# The density and volume per atom of crystals of space group P1 that contain oxygen

For 8 crystals of space group P1 that contain oxygen, the table gives the density and volume per atom as calculated with PBEsol. The calculations were run in VASP. The mean atomic mass in the table is not a result of the calculations. It follows directly from the chemical formula.

```
crystal      density (g/cm³)  volume per atom (Å³)  mean atomic mass (u)
Sr8ZrTi7O24             5.18                  12.1                    38
BaTiO3                  5.99                  12.9                    47
Y2Hf3O9                 8.46                  12.0                    61
TiO                     5.63                   9.4                    32
H8C2O                   0.82                   8.9                     4
Ta4O                   15.79                  15.6                   148
PbHNO4                  5.01                  13.5                    41
Al7GaO12                4.30                   8.7                    23
```

As a general tendency, the mean atomic mass and the volume per atom rise together: crystals whose mean atomic mass is higher usually have a larger volume per atom. One exception is Y2Hf3O9 compared with PbHNO4: its mean atomic mass is higher, 61 u against 41 u, but its volume per atom of 12.0 Å³ is smaller than the 13.5 Å³ of PbHNO4.